Calculated density of states near the Fermi level, net spin moment per atom and Fermi velocity: crystals of the NiAs type

Calculated density of states near the Fermi level, net spin moment per atom and Fermi velocity of 6 crystals of the NiAs type are given below. Method: PBEsol. Program: VASP 6.6.1. The calculations use structures relaxed earlier with PBE.

| crystal | DOS within 0.2 eV of the Fermi level (states/eV per atom) | net moment per atom (μB) | mean Fermi velocity (×10⁵ m/s) |
|---|---|---|---|
| CoO | 1.2 | 0.0 | 1.55 |
| FeSb | 1.0 | 0.7 | 2.81 |
| FeO | 0.8 | 0.0 | 1.80 |
| FeSi | 0.8 | 0.4 | 3.65 |
| CrTe | 0.6 | 1.9 | 3.75 |
| FeGe | 0.6 | 0.8 | 3.05 |

In most cases, the larger the net spin moment per atom, the higher the Fermi velocity. The tendency does not hold for FeSb and FeSi. Although the net spin moment per atom of FeSb (0.7 μB) is larger than that of FeSi (0.4 μB), its Fermi velocity (2.81 ×10⁵ m/s) is lower than that of FeSi (3.65 ×10⁵ m/s).